### Crystals that contain cobalt: degree of spin polarisation near the Fermi level and maximum atomic spin moment

We calculate the degree of spin polarisation near the Fermi level and maximum atomic spin moment of 11 crystals that contain cobalt with PBEsol, running SIESTA, and collect the results in this table. Unlike the other columns, the mean atomic mass follows from the formula rather than from the calculations.

| crystal | structure | degree of spin polarisation (%) | max. spin moment of an atom (μB) | mean atomic mass (u) |
|---|---|---|---|---|
| Mn2Co2N | P4/mmm | 1.27 | 2.0 | 48 |
| Co3Mo | P6_3/mmc | 1.93 | 0.3 | 68 |
| MnFe2Co2 | Fmm2 | 5.41 | 2.5 | 57 |
| Al2CoAg | P4mm | 15.47 | 0.7 | 55 |
| MnCoSn | P6_3/mmc | 18.15 | 3.1 | 78 |
| GaFe3Co4 | P4/mmm | 33.73 | 2.7 | 59 |
| Co6NiRu | Pm | 37.10 | 1.7 | 64 |
| Nb2Co7 | C2/m | 44.16 | 0.9 | 66 |
| InCoNi | P6_3/mmc | 44.17 | 0.6 | 77 |
| ZrHfCo4Ni4 | Cmmm | 51.74 | 1.5 | 74 |
| Co2NiPt | Pmmm | 71.01 | 1.7 | 93 |

The degree of spin polarisation near the Fermi level ranges from 1.27 % for Mn2Co2N to 71.01 % for Co2NiPt. The degree of spin polarisation near the Fermi level and the mean atomic mass tend to rise together: a higher degree of spin polarisation near the Fermi level usually comes with a higher mean atomic mass. GaFe3Co4 and Co3Mo run against this tendency: GaFe3Co4 has the higher degree of spin polarisation near the Fermi level (33.73 % against 1.93 %), yet its mean atomic mass is lower (59 u against 68 u). One more exception comes from Nb2Co7 and MnCoSn. Although Nb2Co7 has the higher degree of spin polarisation near the Fermi level, 44.16 % compared with 18.15 %, its mean atomic mass of 66 u is lower than the 78 u of MnCoSn. Averaged over the 4 crystals that contain nickel, the degree of spin polarisation near the Fermi level comes to 51.01 %. The other crystals give a mean of 17.16 %.